### Mean nearest-neighbour distance, density and formation energy of crystals of four elements: Calculated Values

This table covers 12 crystals of four elements. Their mean nearest-neighbour distance, density and formation energy come from PBEsol calculations run in VASP 6.6.1.

| crystal | mean nearest-neighbour distance (Å) | density (g/cm³) | formation energy (eV/atom) |
|---|---|---|---|
| CsAlMo2O8 (P-3m1) | 1.894 | 3.705 | −2.36 |
| Lu3YS3O3 (Pm) | 2.326 | 7.068 | −2.80 |
| Co2NiRuSi8 (P4/mmm) | 2.317 | 5.276 | −0.50 |
| Ti2Al12WMo (P4/mmm) | 2.680 | 4.807 | −0.32 |
| BaTiPbO4 (I4mm) | 2.153 | 7.394 | −2.54 |
| SrLaCuO4 (Cmcm) | 2.094 | 6.520 | −2.35 |
| KZr2BiO6 (P4/mmm) | 2.217 | 6.279 | −2.63 |
| Mg2SiSnN4 (Ama2) | 1.868 | 4.267 | −0.80 |
| CsK2GaCl6 (Fm-3m) | 2.744 | 2.474 | −1.58 |
| SrYIr4C4 (F222) | 2.165 | 11.723 | 0.11 |
| FeNiBi2O6 (R3) | 2.005 | 9.226 | −1.18 |
| Al3CuPtRh (Pmmm) | 2.463 | 7.691 | −0.44 |

CsK2GaCl6 has the largest mean nearest-neighbour distance, 2.744 Å, while Mg2SiSnN4 has the smallest, 1.868 Å. Sorting by the formation energy leaves the mean nearest-neighbour distance without a clear pattern.